The table holds calculated Young's modulus, minimum direct gap and bulk modulus. It covers 13 crystals of space group Cm. The calculations used GFN1-xTB in tblite.

```
crystal     Young's modulus (GPa)  minimum direct gap (eV)  bulk modulus (GPa)
B6PN5                       633.5                     4.22              316.60
B6AsN5                      565.3                     2.15              299.29
Si4GeC5                     322.8                     2.57              196.62
Si4SnC5                     302.4                     1.99              194.93
Si5PbC6                     290.8                     1.86              185.66
Si4PbC5                     289.3                     2.05              183.03
B5P4N                       338.3                     2.09              182.94
HfTiSi8C10                  234.2                     0.79              180.22
AlB5As3N3                   290.1                     0.21              176.09
HfSi4C5                     223.5                     1.33              175.90
Si3PbC4                     264.6                     2.79              175.27
B6AsP5                      314.3                     2.21              160.78
SiGe3                        94.9                     0.53               72.75
```

- The largest minimum direct gap belongs to B6PN5, at 4.22 eV. The smallest minimum direct gap belongs to AlB5As3N3, at 0.21 eV.
- As a rule, the minimum direct gap is larger where the Young's modulus is higher. The rule is not strict.
- An exception: Si4SnC5 has a higher Young's modulus than Si3PbC4 (302.4 GPa against 264.6 GPa). Its minimum direct gap is smaller all the same (1.99 eV against 2.79 eV).